## Calculated maximum atomic spin moments for crystals that contain titanium

Using SIESTA at the PBEsol level, we have calculated the maximum atomic spin moments of 17 crystals that contain titanium, and the table below sets them side by side. Before these calculations were made, the crystal structures had been relaxed with a different method, PBE. Unlike the other columns, the mean atomic mass is not calculated but simply read off from the formula.

```
crystal      structure  max. spin moment of an atom (μB)  mean atomic mass (u)
BaSrTiRuO6       F-43m                              1.31                  47.0
HfTi2RuO8           P2                              1.35                  41.9
Ti2TaNbO8         C222                              0.52                  41.5
TiV3O8            Immm                              1.00                  27.4
CaTi4Cu3O12       Im-3                              0.51                  30.7
ZrTi2Cr2N5         R3m                              2.22                  36.1
TiNbV2O8          Cmmm                              1.32                  30.9
HfTi2MoO8           P2                              1.18                  41.5
NaTiSi2O6         C2/c                              0.86                  22.3
TiIn         CsCl type                              0.00                  81.3
TiNbO4          Pca2_1                              0.38                  34.1
Ca3TiAs2C        P-6m2                              0.91                  47.1
LuTiB2O6           R-3                              0.90                  34.0
Ba2TiMnO6       P4/mmm                              2.79                  47.3
YTiO3             Pnma                              0.80                  37.0
Ti6Al7Co3         Pmm2                              0.01                  40.8
Ti2GaFeCo2        Cmcm                              1.90                  56.5
```

In the table, Ba2TiMnO6 has the largest maximum atomic spin moment and TiIn the smallest, with values of 2.79 μB and 0.00 μB respectively. For these crystals, knowing the mean atomic mass tells us little about the maximum atomic spin moment, since the two are not clearly related here. The crystals HfTi2MoO8 and Ti6Al7Co3 have nearly the same mean atomic mass, 41.5 u and 40.8 u, yet their maximum atomic spin moment differs clearly, at 1.18 μB for HfTi2MoO8 and 0.01 μB for Ti6Al7Co3.